### Results for crystals of space group R-3m that contain tellurium: formation energy, density of states near the Fermi level, density and lattice parameter a

For each of 14 crystals of space group R-3m that contain tellurium, the table gives formation energy, density of states near the Fermi level, density and lattice parameter a. Values are results of rev-vdW-DF2 calculations carried out with VASP.

```
crystal	formation energy (eV/atom)	DOS within 0.2 eV of the Fermi level (states/eV per atom)	density (g/cm³)	a (Å)
Sc2Te2Se	-1.3599	0.08	5.2	3.97
As4Te3	0.0153	0.08	6.2	4.03
Sc2GeTe	-1.0740	0.19	5.2	3.99
Sc2Te2S	-1.4598	0.19	5.0	3.88
Ga2TeSe2	-0.3398	0.30	5.9	3.80
Cd2TeSe	-0.3658	0.34	7.0	4.14
In2SnTe4	-0.2575	0.35	6.4	4.34
Ga4Te5Se	-0.1964	0.41	6.4	4.05
CoBi2Te4	-0.0602	0.48	8.1	4.14
PdTe	-0.2780	0.53	8.5	4.02
GaPbTe	-0.0198	0.54	7.0	3.96
NiTe	-0.1550	0.58	7.8	3.82
NiSb2Te4	-0.0709	0.68	7.0	4.08
Mn3Te4	-0.0658	0.90	7.1	3.83
```

- In general, the density of states near the Fermi level is higher where the density is higher. The relation is a tendency, not a rule.
- The tendency does not hold for CoBi2Te4 compared with NiSb2Te4. With a higher density (8.1 g/cm³, against 7.0 g/cm³ for NiSb2Te4), CoBi2Te4 has a lower density of states near the Fermi level, 0.48 states/eV per atom against 0.68 states/eV per atom.
- Of the crystals listed, PdTe has the highest density, at 8.5 g/cm³, and Sc2Te2S the lowest, at 5.0 g/cm³.